The density and lattice parameter a of crystals of space group Fm-3m that contain chlorine

For 9 crystals of space group Fm-3m that contain chlorine we tabulate the density and lattice parameter a. These are computed results, obtained with SevenNet-l3i5 using SevenNet 0.13.0.

```json
[
  {"crystal": "CsTlCl3", "density (g/cm³)": 4.031, "a (Å)": 11.35},
  {"crystal": "Cs2TlBiCl6", "density (g/cm³)": 3.817, "a (Å)": 11.58},
  {"crystal": "Cs2TaCl6", "density (g/cm³)": 3.605, "a (Å)": 10.67},
  {"crystal": "K2CuBiCl6", "density (g/cm³)": 3.268, "a (Å)": 10.46},
  {"crystal": "Cs2MoCl6", "density (g/cm³)": 3.222, "a (Å)": 10.58},
  {"crystal": "K2WCl6", "density (g/cm³)": 3.088, "a (Å)": 10.07},
  {"crystal": "Na6Te2ClO8F", "density (g/cm³)": 2.982, "a (Å)": 10.86},
  {"crystal": "Na6Se2ClO8F", "density (g/cm³)": 2.746, "a (Å)": 10.50},
  {"crystal": "Na6S2ClO8F", "density (g/cm³)": 2.405, "a (Å)": 10.20}
]
```

Of the crystals listed, Cs2TlBiCl6 has the largest lattice parameter a (11.58 Å) and K2WCl6 the smallest (10.07 Å). As a general trend, a crystal with a larger lattice parameter a tends to have a higher density too.

The trend does not hold for Na6Te2ClO8F and K2CuBiCl6. Although the lattice parameter a of Na6Te2ClO8F is larger (10.86 Å against 10.46 Å), its density of 2.982 g/cm³ is lower than the 3.268 g/cm³ of K2CuBiCl6. The 4 crystals that contain caesium have a mean lattice parameter a of 11.04 Å, the others a mean of 10.42 Å. Bear in mind that such calculations say nothing about whether each of these crystals can be made. Some are known only on paper.